Below are r2SCAN values of band gap and electron affinity for 6 films that contain aluminium, obtained with GPAW. Structures were relaxed beforehand with PBEsol.

```
crystal           crystal structure    film  band gap (eV)  electron affinity (eV)
Al2GaP3(100)                   Imm2   7.7 Å           1.64                     4.3
Al2GaAs3(010)                  Imm2   6.0 Å           0.52                     4.9
Al2GaInP4(010)                   Cm   9.8 Å           1.33                     4.4
AlGaCu2O4(10-10)              P-3m1  12.6 Å           1.23                     3.7
AlP(10-10)                 wurtzite  10.0 Å           2.15                     3.8
AlN(110)                zinc blende   9.3 Å           3.19                     2.7
```

Extremes of band gap: AlN(110) at 3.19 eV and Al2GaAs3(010) at 0.52 eV. Where the band gap is larger, the electron affinity is usually smaller. Compared with AlGaCu2O4(10-10), Al2GaP3(100) has a larger band gap, 1.64 eV against 1.23 eV, but a larger electron affinity, 4.3 eV against 3.7 eV.